Data brief: electron affinity, minimum direct gap and ionisation energy of sheets that contain zirconium

The electron affinity, minimum direct gap and ionisation energy of 6 sheets that contain zirconium were computed at the MS2 level with GPAW 26.7.0. The table below gives the results. The geometries came from an earlier relaxation with PBEsol.

| crystal | electron affinity (eV) | minimum direct gap (eV) | ionisation energy (eV) |
|---|---|---|---|
| ZrPtSe4 | 4.826 | 0.7 | 5.2 |
| ZrHf3Se7S | 5.117 | 0.7 | 5.8 |
| ZrSeS | 5.196 | 1.0 | 6.1 |
| Zr4Se3S5 | 5.236 | 1.0 | 6.2 |
| Zr3SeS5 | 5.239 | 1.8 | 6.5 |
| ZrSnS4 | 6.169 | 1.4 | 6.8 |

Crystals with a larger electron affinity mostly had a larger minimum direct gap as well. ZrSnS4 and Zr3SeS5 went against this tendency. ZrSnS4 had the larger electron affinity (6.169 eV against 5.239 eV), yet its minimum direct gap (1.4 eV) was smaller than that of Zr3SeS5 (1.8 eV). The electron affinity hardly differed between ZrSeS (5.196 eV) and Zr3SeS5 (5.239 eV), while the minimum direct gap did: 1.0 eV against 1.8 eV.